Table of change in volume per atom and density of states near the Fermi level for phosphorus-doped crystals

This table holds 8 phosphorus-doped crystals. For each one it gives the change in volume per atom and density of states near the Fermi level, as calculated with rev-vdW-DF2 in CP2K 2026.2.

| crystal | crystal structure | defect | change in volume (%) | DOS within 0.4 eV of the Fermi level (states/eV per atom) |
|---|---|---|---|---|
| TaWSe2S2 | P3m1 | P-doped, cell of 24 atoms | 0.1 | 0.47 |
| TaMoSe2S2 | R3m | P-doped, cell of 24 atoms | -1.1 | 0.47 |
| SrAl2InAs | P3m1 | P-doped, cell of 30 atoms | -0.8 | 0.39 |
| NbMoSeS3 | P3m1 | P-doped, cell of 24 atoms | 0.2 | 0.39 |
| TaMo3S8 | Pmm2 | P-doped, cell of 24 atoms | -0.1 | 0.30 |
| TiPtTe2Se2 | Pm | P-doped, cell of 24 atoms | -3.1 | 0.29 |
| Si2GeC | R3m | P-doped, cell of 28 atoms | 5.4 | 0.19 |
| Si3C | P-4m2 | P-doped, +1.2% biaxial strain in the (001) plane, cell of 32 atoms | -0.7 | 0.09 |

For these crystals, the change in volume per atom and the density of states near the Fermi level do not seem to be related. The change in volume per atom is largest for P-doped Si2GeC (5.4 %) and smallest for P-doped TiPtTe2Se2 (-3.1 %).